The table that follows gives calculated values of elastic constant C44, volume per atom, elastic constant C13 and elastic constant C33 for 10 crystals of three elements. All calculations were run in SIESTA with PBEsol+D3(BJ).

```
crystal   structure  C44 (GPa)  volume per atom (Å³)  C13 (GPa)  C33 (GPa)
Al2SbAs         R3m       28.8                25.631       35.2      124.9
ZnHgSe2       P-4m2       23.5                24.592       70.2       89.3
In2SeS          R3m       14.4                26.679       20.2       50.0
Al2PN          P3m1       46.0                14.775       68.1      249.9
MgGeN2         P3m1       50.4                11.980       67.5      282.2
HgCdSe2       P-4m2       16.5                27.386       60.1       70.5
Cd4HgSe5      I-4m2       19.7                28.091       52.0       65.8
Ga2AsP        P-4m2       59.4                21.244       55.4      121.1
AlGa2As3       P3m1       37.1                22.489       37.8      147.3
Ga2SeS        P-6m2       18.1                21.929       17.0       51.3
```

Crystals with a higher elastic constant C44 tend to have a smaller volume per atom. The tendency is not without exceptions. Thus Al2SbAs has a higher elastic constant C44 than Ga2SeS (28.8 GPa against 18.1 GPa), yet its volume per atom is larger: 25.631 Å³ compared with 21.929 Å³.